The table below lists substitution energy and change in volume per atom for 17 nickel-doped crystals that contain aluminium. All values were calculated with PBE in VASP.

```
crystal	crystal structure	defect	substitution energy (eV)	change in volume (%)
Al3Pd2	P-3m1	Ni-doped, cell of 30 atoms	0.51	-1.15
Al6CuAg	Pmmm	Ni-doped, cell of 32 atoms	-0.60	-0.49
AlCo2Si2	P-3m1	Ni-doped, cell of 30 atoms	1.20	-0.48
Al4CoCu2Ir	Cmm2	Ni-doped, cell of 32 atoms	0.24	0.41
Al4CuIr	I422	Ni-doped, cell of 24 atoms	0.71	-1.57
Al2Ir	P4/mmm	Ni-doped, cell of 24 atoms	0.84	-1.06
Al5CuW2	Cmmm	Ni-doped, +1.6% biaxial strain in the (110) plane, cell of 32 atoms	0.01	-0.20
ZnAl3	Cu3Au type	Ni-doped, cell of 32 atoms	-0.78	-2.05
ZnAl2	P-3m1	Ni-doped, −3% biaxial strain in the (0001) plane, cell of 27 atoms	-0.79	-1.65
MgAl2	Cmcm	Ni-doped, cell of 36 atoms	-0.74	-0.21
Al2CoRh	P4/mmm	Ni-doped, cell of 32 atoms	0.94	-0.64
AlCu6Ir	P4/mmm	Ni-doped, cell of 32 atoms	-0.21	-0.86
TiAlGa	I-4m2	Ni-doped, cell of 24 atoms	-0.25	-1.62
GaAlP2	R3m	Ni-doped, cell of 28 atoms	2.27	-1.33
Al5CuWMo	P4/mmm	Ni-doped, cell of 32 atoms	0.12	-0.28
Al3Rh	P4/mmm	Ni-doped, cell of 32 atoms	0.70	-0.82
Al4Cu	I4/mmm	Ni-doped, cell of 25 atoms	-0.95	-0.85
```

Among these crystals, Ni-doped GaAlP2 has the highest substitution energy (2.27 eV) and Ni-doped Al4Cu the lowest (−0.95 eV). We find no clear connection between the change in volume per atom and the substitution energy in this set.

The defects carry no charge, and their energies are taken relative to the pure elements as the source and sink of atoms.